Here you will find 9 crystals that contain titanium with their minimum optical phonon frequency, elastic constant C44 and elastic constant C12, each value calculated using SevenNet-l3i5+D3(BJ) as implemented in SevenNet.

| crystal | structure | min. optical phonon at Γ (cm⁻¹) | C44 (GPa) | C12 (GPa) |
|---|---|---|---|---|
| Ba2HfTiSe6 | Fm-3m | -59.42 | 17.0 | 38.08 |
| Ca2TiSiO6 | P4/mmm | -55.11 | 123.8 | 101.40 |
| TiSiS4 | P-4m2 | 36.29 | 8.2 | 1.78 |
| Ti2Si3C5 | R3m | 54.43 | 19.2 | 111.81 |
| TiSiC2 | P6_3mc | 71.01 | 31.3 | 114.95 |
| NaTi2BiO6 | P4mm | 74.45 | 34.6 | 60.10 |
| Ba2Zr2Ti3O12 | R-3 | 88.07 | 56.0 | 105.85 |
| Ti2NiPtGe2 | P-4m2 | 122.83 | 56.6 | 123.22 |
| Ti2SiGeO8 | I-4m2 | 125.81 | 68.2 | 162.26 |

Of all entries, Ti2SiGeO8 has the highest minimum optical phonon frequency (125.81 cm⁻¹) and Ba2HfTiSe6 has the lowest minimum optical phonon frequency (-59.42 cm⁻¹). By and large, the minimum optical phonon frequency and the elastic constant C12 rise together here: where the minimum optical phonon frequency is higher, the elastic constant C12 is usually higher too.

NaTi2BiO6 runs against this trend. Its minimum optical phonon frequency is higher than that of Ti2Si3C5 (74.45 cm⁻¹ against 54.43 cm⁻¹), yet its elastic constant C12 is lower (60.10 GPa against 111.81 GPa). Likewise, Ba2Zr2Ti3O12 has a higher minimum optical phonon frequency than TiSiC2 (88.07 cm⁻¹ and 71.01 cm⁻¹), while its elastic constant C12 of 105.85 GPa is lower than the 114.95 GPa found for TiSiC2.

In the phonon table, a negative frequency stands for an imaginary one. An imaginary frequency means the structure is not stable in this form.